## Point defects in crystals that contain indium: calculated distance to the site's neighbours and gap between filled and empty levels

The values in this table were calculated, not taken from elsewhere: distance to the site's neighbours and gap between filled and empty levels for 14 point defects in crystals that contain indium, from HSE06 runs in the unnamed plane-wave code.

| crystal | crystal structure | defect | mean distance to neighbours (Å) | gap between filled and empty levels (eV) |
|---|---|---|---|---|
| GaInTe2 | I4/mcm | 6.25% S | 2.30 | 0.21 |
| AgInTe2 | I-42d | As-doped, cell of 32 atoms | 2.59 | 0.00 |
| InHgPSe | R3m | 14.3% Ga | 2.42 | 0.63 |
| InCuSe2 | I-42d | 10% Be | 2.29 | 0.00 |
| InCuTe2 | I-42d | Al-doped, cell of 32 atoms | 2.66 | 1.17 |
| InP | wurtzite | 12.5% Sb | 2.74 | 0.99 |
| InAs | zinc blende | 6.25% Re | 2.41 | 0.30 |
| InGeTe3 | – | 4.17% P, sheet | 2.30 | 0.00 |
| InCdAgSe3 | Cm | Al-doped, cell of 36 atoms | 2.44 | 0.00 |
| ZnIn2SnAs4 | I-42m | Te-doped, cell of 32 atoms | 2.84 | 0.00 |
| In2O3 | R-3c | 3.57% Au | 2.21 | 1.65 |
| Al4In3As7 | R3m | P-doped, cell of 42 atoms | 2.43 | 1.48 |
| Ga5InBAs7 | R3m | 20% Be | 2.32 | 0.00 |
| InAgSe2 | R-3m | Al-doped, cell of 28 atoms | 2.60 | 0.36 |

Across these crystals, knowing the gap between filled and empty levels told little about the distance to the site's neighbours.